Films with (010) faces: band gap and surface energy

Calculations with vdW-DF-C09 in SIESTA 5.4.2 provide the band gap and surface energy of 7 films with (010) faces, which are given in the table below.

| crystal | crystal structure | film | band gap (eV) | surface energy (J/m²) |
|---|---|---|---|---|
| TiNbO4(010) | Cmmm | 3.4 Å | 0.000 | 1.427 |
| LaYO3(010) | P2_1/m | 3.7 Å | 3.539 | 1.304 |
| TiWO4(010) | Cmmm | 13.9 Å | 0.000 | 1.219 |
| Ag3O4(010) | P2_1/c | 4.6 Å | 0.000 | 1.203 |
| YIn2N3(010) | Immm | 9.7 Å | 0.370 | 1.199 |
| LaTaO4(010) | P2/c | 11.3 Å | 3.795 | 0.943 |
| CaF2(010) | Pnma | 7.3 Å | 6.963 | 0.923 |

The band gap and the surface energy tend to move in opposite directions: where the band gap is larger, the surface energy is usually lower. An exception is LaYO3(010). Its band gap of 3.539 eV exceeds the 0.000 eV of Ag3O4(010), but its surface energy, 1.304 J/m², is higher than that of Ag3O4(010), 1.203 J/m².